This entry covers 17 crystals of space group R3m that contain oxygen. Their maximum zone-centre phonon frequency without LO shift and static permittivity come from PBEsol calculations run in VASP.

```
crystal   max. phonon at Γ, no LO shift (cm⁻¹)  static relative permittivity
KCNO                                    2232.5                          4.06
CsNO3                                   1373.0                          4.72
TlNO3                                   1337.6                         10.44
KClO3                                    898.5                          5.74
Al2O3                                    847.5                         12.64
LiBrO3                                   799.0                          5.08
ScGaO3                                   719.8                         36.01
MgAlGaO4                                 706.4                         12.79
LuGaO3                                   675.5                         51.53
ZnAlInO4                                 675.3                          9.93
MgSc2O4                                  650.4                         20.36
AlInO3                                   647.6                         10.23
ScZnGaO4                                 646.8                         15.76
ScZnInO4                                 625.6                         13.57
LuScO3                                   623.7                         17.22
Sc2O3                                    620.5                         25.61
PbTiO3                                   564.1                        218.84
```

As a rule, the maximum zone-centre phonon frequency without LO shift goes down as the static permittivity goes up, though not in every case. It does not hold for ScGaO3 and AlInO3. Here the crystal with the higher static permittivity, ScGaO3 (36.01 against 10.23), is also the one whose maximum zone-centre phonon frequency without LO shift is higher (719.8 cm⁻¹ against 647.6 cm⁻¹). The same break in the trend shows up for LuGaO3 and ScZnInO4. Although LuGaO3 has the higher static permittivity of the two (51.53 versus 13.57), its maximum zone-centre phonon frequency without LO shift (675.5 cm⁻¹) is higher than that of ScZnInO4 (625.6 cm⁻¹).